Below are 9 silicon-doped crystals that contain tellurium with their distance to the site's neighbours and change in volume per atom, all calculated with LDA using CP2K 2026.2.

```
crystal      crystal structure                      defect  mean distance to neighbours (Å)  change in volume (%)
GaIn2Te3                 P-3m1  Si-doped, cell of 24 atoms                            2.892                 −0.28
Ge2SbAsTe5                P3m1  Si-doped, cell of 36 atoms                            2.878                 −0.41
Al4TeSeS2                 P3m1  Si-doped, cell of 32 atoms                            2.317                 −0.57
AgInTe2                  P-4m2  Si-doped, cell of 32 atoms                            2.589                 −1.07
Ge2BiSbTe5                  Cm  Si-doped, cell of 36 atoms                            2.881                 −1.49
BiSb5Te6Se3                 Cm  Si-doped, cell of 30 atoms                            2.758                 −1.59
SbTe2                CdI2 type  Si-doped, cell of 27 atoms                            2.831                 −1.94
GeSb2Te4                   R3m  Si-doped, cell of 28 atoms                            2.927                 −1.98
GeBi4Te7                 P-3m1  Si-doped, cell of 36 atoms                            2.794                 −2.04
```

Sorting by distance to the site's neighbours does not sort the crystals by change in volume per atom in any clear way. At −0.28 %, the change in volume per atom of Si-doped GaIn2Te3 is the largest. At −2.04 %, that of Si-doped GeBi4Te7 is the smallest.